Calculated electron affinity, band gap and ionisation energy of films that contain aluminium

For 8 films that contain aluminium, the electron affinity, band gap and ionisation energy were calculated with vdW-DF using SIESTA 5.4.2 and are given below. Prior to these calculations, the structures were relaxed with PBEsol.

| crystal | crystal structure | film | electron affinity (eV) | band gap (eV) | ionisation energy (eV) |
|---|---|---|---|---|---|
| Al3GaS6(010) | Cm | 5.4 Å | 4.0 | 1.8 | 5.852 |
| ScAlGaN3(110) | I4mm | 4.3 Å | 2.7 | 1.4 | 4.108 |
| Al2CdSnSb4(010) | Cm | 4.5 Å | 3.9 | 1.0 | 4.856 |
| AlGaSe3(010) | Cm | 7.6 Å | 4.2 | 1.1 | 5.225 |
| AlGaO3(11-20) | R3c | 7.3 Å | 4.8 | 2.3 | 7.154 |
| GaAlN2(11-20) | P3m1 | 4.7 Å | 3.8 | 1.7 | 5.488 |
| Sc2AlN3(10-10) | P-3m1 | 10.7 Å | 2.8 | 1.0 | 3.774 |
| AlGa3SbAs3(010) | Cm | 4.1 Å | 3.5 | 1.6 | 5.104 |

A general tendency is observed for the band gap and the ionisation energy to rise together. The tendency is not followed by ScAlGaN3(110) and Al2CdSnSb4(010). Although the band gap of ScAlGaN3(110) is larger (1.4 eV against 1.0 eV), its ionisation energy is lower than that of Al2CdSnSb4(010) (4.108 eV against 4.856 eV).